For 7 sheets that contain bismuth, the layer spacing, interlayer binding energy and electron affinity were calculated with PBE+D3(BJ) using VASP 6.6.1, and the results are given in the table.

| crystal | form | layer spacing (Å) | binding energy of the two layers (J/m²) | electron affinity (eV) |
|---|---|---|---|---|
| Bi2S3 | parallel, S over a deeper S | 9.1776 | 0.343 | 5.303 |
| Bi2Se3 | parallel, Se over Bi | 9.8452 | 0.337 | 5.025 |
| Bi2TeSe2 | turned 180°, Se over Te | 9.8814 | 0.382 | 4.727 |
| BiSbTe3 | turned 180°, Te over a deeper Te | 10.2900 | 0.421 | 4.301 |
| BiSbTeSe2 | turned 180°, Se over Se | 10.7849 | 0.215 | 4.682 |
| Bi2Te3 | turned 180°, Te over Te | 11.3571 | 0.225 | 4.309 |
| MnBi2Te4 | parallel, Te over Bi | 13.8302 | 0.392 | 4.074 |

The electron affinity is largest for Bi2S3 (5.303 eV) and smallest for MnBi2Te4 (4.074 eV). Crystals with a larger layer spacing tend to have a smaller electron affinity. An exception to this tendency is provided by BiSbTeSe2 and BiSbTe3: BiSbTeSe2 has the larger layer spacing of the two (10.7849 Å against 10.2900 Å), yet its electron affinity (4.682 eV) is larger than that of BiSbTe3 (4.301 eV).